Formation energy, density and mean nearest-neighbour distance of crystals that contain gallium

The formation energy, density and mean nearest-neighbour distance shown here for 9 crystals that contain gallium were obtained by calculation, with PET-MAD-S 1.6+D3(BJ) as the method and UPET 0.3.1 as the program. The mean atomic mass comes straight from the formula and is not an outcome of the calculations.

\begin{tabular}{lrrrr}
\hline
crystal & formation energy (eV/atom) & mean atomic mass (u) & density (g/cm³) & mean nearest-neighbour distance (Å) \\
\hline
Al3GaAs2P2 (Fmm2) & -0.61 & 45 & 3.53 & 2.3890 \\
Ga4SbP3 (Amm2) & -0.37 & 62 & 4.68 & 2.3839 \\
GaIn3Se3S (P3m1) & -0.68 & 85 & 5.20 & 2.5705 \\
AlGa3In2As6 (C2) & -0.43 & 76 & 5.24 & 2.4767 \\
ScAlGaN3 (I4mm) & -1.31 & 31 & 5.29 & 2.0139 \\
AlGaIn2Sb4 (I-42m) & -0.20 & 102 & 5.36 & 2.7021 \\
Y3Sc2GaN6 (Cm) & -1.76 & 43 & 5.43 & 2.1519 \\
GaIn7TeSe7 (P3m1) & -0.63 & 97 & 5.50 & 2.6475 \\
GaInTe2 (Pm) & -0.44 & 110 & 5.58 & 2.6421 \\
\hline
\end{tabular}

- Of all the crystals listed, AlGaIn2Sb4 has the largest mean nearest-neighbour distance (2.7021 Å) and ScAlGaN3 the smallest (2.0139 Å).
- The mean atomic mass and the mean nearest-neighbour distance tend to move together. A higher mean atomic mass usually comes with a larger mean nearest-neighbour distance, but not in every case.
- Ga4SbP3 does not fit this tendency: its mean atomic mass is higher than that of Al3GaAs2P2 (62 u against 45 u), yet its mean nearest-neighbour distance is smaller (2.3839 Å against 2.3890 Å).